**Table of volume per atom, density and minimum direct gap for crystals that contain germanium**

This table holds calculated volume per atom, density and minimum direct gap for 15 crystals that contain germanium. The method is optB88-vdW, the program VASP.

```
crystal	structure	volume per atom (Å³)	density (g/cm³)	minimum direct gap (eV)
Ru4Si3Ge	R3	13.827	8.4	0.274
Ge2Bi2O7	Fd-3m	12.370	8.2	2.747
YInGe2Te5	P3m1	30.926	5.9	0.704
GeTe	R3m	28.468	5.8	0.835
GeC	wurtzite	12.473	5.6	2.640
GeC	P3m1	12.479	5.6	2.842
Ge5SnTeSe5	P3m1	25.287	5.5	0.504
MgGeO3	Cmcm	9.447	5.1	2.487
Ge2BiSbS5	P3m1	23.411	5.0	0.618
GeSiC2	R3m	11.955	4.3	2.143
GeO2	P4_12_12	14.387	4.0	2.924
Si3Ge	R3m	21.124	3.1	1.071
Si3Ge	P-6m2	21.273	3.1	0.673
Si3Ge	P2/m	21.279	3.1	0.653
SiGeO4	I-4	15.080	3.0	4.569
```

In this table, density and minimum direct gap show no clear relation.